### Density of states near the Fermi level, mean nearest-neighbour distance and work function of films with (311) faces

We calculated density of states near the Fermi level, mean nearest-neighbour distance and work function for 7 films with (311) faces. The method was r2SCAN, and the program was the unnamed code.

<table>
<tr><th>crystal</th><th>crystal structure</th><th>film</th><th>DOS within 0.2 eV of the Fermi level (states/eV per atom)</th><th>mean nearest-neighbour distance (Å)</th><th>work function (eV)</th></tr>
<tr><td>Ag(311)</td><td>fcc</td><td>7.3 Å</td><td>0.3</td><td>2.8272</td><td>4.14</td></tr>
<tr><td>Pd(311)</td><td>fcc</td><td>5.8 Å</td><td>2.0</td><td>2.6811</td><td>4.92</td></tr>
<tr><td>Pt(311)</td><td>fcc</td><td>4.7 Å</td><td>1.4</td><td>2.5178</td><td>5.86</td></tr>
<tr><td>Ir(311)</td><td>fcc</td><td>10.4 Å</td><td>1.1</td><td>2.6322</td><td>5.33</td></tr>
<tr><td>NiSi2(311)</td><td>fluorite</td><td>4.9 Å</td><td>0.4</td><td>2.2839</td><td>4.88</td></tr>
<tr><td>Ni9Si16Ge2(311)</td><td>–</td><td>15 Å, Ge at the surface</td><td>0.2</td><td>2.2895</td><td>4.76</td></tr>
<tr><td>Al2Ni9Si16(311)</td><td>–</td><td>15 Å, Al at the surface</td><td>0.3</td><td>2.2839</td><td>4.79</td></tr>
</table>

Of all entries, Pd(311) has the highest density of states near the Fermi level (2.0 states/eV per atom). Ni9Si16Ge2(311) has the lowest (0.2 states/eV per atom). Crystals with a higher density of states near the Fermi level mostly have a larger work function as well. The tendency does not hold for Ag(311) and Ni9Si16Ge2(311). Ag(311) has a higher density of states near the Fermi level (0.3 states/eV per atom vs. 0.2 states/eV per atom). Its work function is nonetheless smaller (4.14 eV vs. 4.76 eV).